Calculated band gap, ionisation energy and surface energy for films with (100) faces that contain oxygen

Below are 12 films with (100) faces that contain oxygen. For each one, the table shows the band gap, ionisation energy and surface energy that come out of our PBEsol calculations in the unnamed plane-wave code.

| crystal | crystal structure | film | band gap (eV) | ionisation energy (eV) | surface energy (J/m²) |
|---|---|---|---|---|---|
| GeO2(100) | rutile | 17.7 Å | 1.9 | 8.3 | 1.1 |
| GaInO3(100) | C2/m | 12.7 Å | 1.8 | 6.7 | 0.5 |
| LaSbO4(100) | Pbcn | 8.1 Å | 2.5 | 6.7 | 1.2 |
| ZrGeO4(100) | C2/m | 5.6 Å | 3.5 | 6.5 | 0.7 |
| KNa2AsO4(100) | I-42m | 14.3 Å | 3.2 | 6.2 | 0.5 |
| LaScO3(100) | Pnma | 8.6 Å | 3.6 | 5.7 | 1.2 |
| ZnO(100) | P4_2/mnm | 8.3 Å | 1.1 | 5.6 | 0.7 |
| Bi2SO2(100) | Pnnm | 5.7 Å | 1.1 | 5.3 | 0.6 |
| TiCrO4(100) | Pmn2_1 | 4.4 Å | 0.3 | 5.1 | 1.3 |
| CaCu2O3(100) | Pmmn | 4.1 Å | 0.3 | 4.8 | 0.8 |
| ThSeO(100) | P4/nmm | 10.0 Å | 1.3 | 4.2 | 1.2 |
| Sr2ZnCu2S2O2(100) | I4/mmm | 4.0 Å | 0.2 | 2.1 | 0.8 |

The ionisation energy runs from 2.1 eV for Sr2ZnCu2S2O2(100) up to 8.3 eV for GeO2(100). When the ionisation energy goes up, the band gap mostly goes up with it. Not every pair follows it. GeO2(100) has an ionisation energy of 8.3 eV and LaScO3(100) one of 5.7 eV, but the band gap of GeO2(100) is 1.9 eV, which is smaller than the 3.6 eV of LaScO3(100). Compare LaScO3(100) and ZnO(100). Their ionisation energy is nearly equal (5.7 eV and 5.6 eV), while their band gap is clearly apart (3.6 eV and 1.1 eV).